Calculated volume per atom, density and density of states near the Fermi level for crystals of space group I4/mmm that contain antimony

Calculated values of volume per atom, density and density of states near the Fermi level for 9 crystals of space group I4/mmm that contain antimony follow. Method: PBEsol, program: VASP. The mean atomic mass is not a calculated result. It follows from the formula.

| crystal | volume per atom (Å³) | mean atomic mass (u) | density (g/cm³) | DOS within 0.2 eV of the Fermi level (states/eV per atom) |
|---|---|---|---|---|
| Tl4Bi3Sb | 29.625 | 195.8 | 11.0 | 0.470 |
| SrReBiSb | 25.892 | 151.1 | 9.7 | 0.689 |
| BaHfSb2 | 30.902 | 139.8 | 7.5 | 0.825 |
| CaReBiSb | 23.835 | 139.3 | 9.7 | 0.706 |
| MgReBiSb | 22.185 | 135.3 | 10.1 | 0.783 |
| Ba2Sb | 40.937 | 132.1 | 5.4 | 0.697 |
| Sm2SbO2 | 20.207 | 90.9 | 7.5 | 3.282 |
| La2SbO2 | 22.220 | 86.3 | 6.5 | 0.172 |
| BaBe2Sb2 | 23.503 | 79.8 | 5.6 | 0.105 |

As a rule, the entries with higher densities also show higher mean atomic masses. Counterexample: MgReBiSb, density 10.1 g/cm³, mean atomic mass 135.3 u, against BaHfSb2, density 7.5 g/cm³, mean atomic mass 139.8 u. The density is higher for MgReBiSb, the mean atomic mass lower. Density is mean atomic mass divided by volume per atom. For BaHfSb2 the atoms are heavier than for MgReBiSb, but the volume per atom is 30.902 Å³ against 22.185 Å³. The larger volume is why BaHfSb2 ends up less dense. Averaged over the 4 crystals that contain bismuth, the density is 10.1 g/cm³. The remaining entries average 6.5 g/cm³.